### Calculated surface energy and mean nearest-neighbour distance of films with (11-20) faces

For 7 films with (11-20) faces, the table gives the surface energy and mean nearest-neighbour distance as obtained from LDA calculations carried out with GPAW.

```
crystal,crystal structure,film,surface energy (J/m²),mean nearest-neighbour distance (Å)
HfTaC2(11-20),R-3m,4.8 Å,4.119,2.1596
V2CO(11-20),R-3m,8.7 Å,2.761,1.9565
VBC(11-20),P-6m2,4.1 Å,2.248,1.7833
Ge3C(11-20),P3m1,5.4 Å,0.617,2.0688
In2SbAs(11-20),R3m,6.6 Å,0.581,2.6482
TlBiTeSe(11-20),R3m,6.5 Å,0.561,2.8094
AlIn2Sb3(11-20),P3m1,4.5 Å,0.488,2.6739
```

The largest mean nearest-neighbour distance in the table belongs to TlBiTeSe(11-20) (2.8094 Å), the smallest to VBC(11-20) (1.7833 Å). As a rule, though not always, a crystal with a larger mean nearest-neighbour distance has a lower surface energy. The trend does not hold for HfTaC2(11-20) and VBC(11-20). With 2.1596 Å, HfTaC2(11-20) has the larger mean nearest-neighbour distance (against 1.7833 Å for VBC(11-20)), but its surface energy is higher: 4.119 J/m² against 2.248 J/m².